For 12 elemental crystals, the elastic constant C12, elastic constant C44, Young's modulus and volume per atom were calculated with PBE using ABINIT 10.8.3, and the results are collected in the following table.

| crystal | structure | C12 (GPa) | C44 (GPa) | Young's modulus (GPa) | volume per atom (Å³) |
|---|---|---|---|---|---|
| Ba | bcc | 7.20 | 10.1 | 13.3 | 63.887 |
| Te | P3_221 | 7.72 | 31.9 | 38.9 | 34.673 |
| Sn | Pm-3m | 17.11 | 3.6 | 34.9 | 29.515 |
| As | Pm-3m | 28.50 | 24.2 | 101.0 | 20.368 |
| Ge | Pm-3m | 29.32 | 11.4 | 63.2 | 19.927 |
| Al | hcp | 59.23 | 12.5 | 56.8 | 16.627 |
| Ti | fcc | 94.71 | 57.3 | 98.3 | 17.400 |
| Au | fcc | 132.04 | 26.8 | 54.2 | 18.025 |
| Mo | bcc | 157.70 | 102.5 | 312.4 | 15.816 |
| Ta | bcc | 160.13 | 76.9 | 177.1 | 18.281 |
| W | bcc | 200.36 | 143.4 | 382.7 | 16.129 |
| Pt | fcc | 220.98 | 63.8 | 152.1 | 15.699 |

As a rule, though not without exceptions, the crystals whose elastic constant C12 is higher are those whose volume per atom is smaller. A case that does not fit is that of Ta and Al. The elastic constant C12 is 160.13 GPa for Ta and 59.23 GPa for Al, and the volume per atom is 18.281 Å³ and 16.627 Å³, so the crystal with the higher elastic constant C12 here has the larger volume per atom. Of all the entries, Pt shows the smallest volume per atom and Ba the largest, with values of 15.699 Å³ and 63.887 Å³ respectively.